## Computed density, minimum optical phonon frequency and maximum zone-centre phonon frequency without LO shift of crystals that contain chromium

Calculated values of density, minimum optical phonon frequency and maximum zone-centre phonon frequency without LO shift follow for 8 crystals that contain chromium. Method: SevenNet-l3i5. Program: SevenNet.

| crystal | density (g/cm³) | min. optical phonon at Γ (cm⁻¹) | max. phonon at Γ, no LO shift (cm⁻¹) |
|---|---|---|---|
| Cr3NiBi4 (P-3m1) | 9.49 | 46.19 | 181.72 |
| Zn13Cr (C2/m) | 7.17 | 49.98 | 267.37 |
| VCr2N3 (R32) | 6.59 | 200.70 | 612.50 |
| Ta4CrC5 (R-3m) | 12.85 | 50.88 | 631.47 |
| TiCrCN (R3m) | 5.54 | 70.84 | 647.34 |
| YCrO3 (Pnma) | 5.49 | 95.42 | 666.69 |
| CrGeO4 (Cmmm) | 5.31 | 143.22 | 716.80 |
| CrMoO6 (P4mm) | 3.29 | -235.15 | 1080.39 |

The trend is negative. Crystals whose maximum zone-centre phonon frequency without LO shift is higher usually show a lower density. Compare Ta4CrC5 and Zn13Cr. Maximum zone-centre phonon frequency without LO shift: 631.47 cm⁻¹ and 267.37 cm⁻¹. Density: 12.85 g/cm³ and 7.17 g/cm³. So Ta4CrC5 has the higher maximum zone-centre phonon frequency without LO shift but the higher density. Grouped by whether they contain oxygen: mean density is 4.70 g/cm³ for the 3 that do and 8.33 g/cm³ for those that do not. The density of Ta4CrC5 is the highest in the set (12.85 g/cm³). The density of CrMoO6 is the lowest (3.29 g/cm³). Read negative values as imaginary frequencies. Any such value means this form of the structure is not stable.